**Overview of volume per atom and effective electron mass in crystals that contain yttrium**

All 7 crystals that contain yttrium in the table were calculated in VASP with LDA, and the volume per atom and effective electron mass given are the resulting values.

| crystal | structure | volume per atom (Å³) | electron mass (mₑ) |
|---|---|---|---|
| YAlAsP | R3m | 25.4 | 0.49 |
| Y2AlGa2N5 | R3m | 10.9 | 0.27 |
| YBiCl2O2 | P2_1/m | 17.0 | 0.77 |
| Lu2YGaO6 | P-6m2 | 13.0 | 0.42 |
| YScInN3 | Imm2 | 12.4 | 0.38 |
| YSc2In2N5 | R3m | 12.1 | 0.34 |
| Cs2KYF6 | Fm-3m | 19.3 | 0.45 |

There is a general tendency here: where the volume per atom is larger, the effective electron mass is usually larger as well. One exception is YAlAsP against YBiCl2O2: YAlAsP has the larger volume per atom (25.4 Å³ against 17.0 Å³), yet its effective electron mass is smaller, at 0.49 mₑ compared with 0.77 mₑ.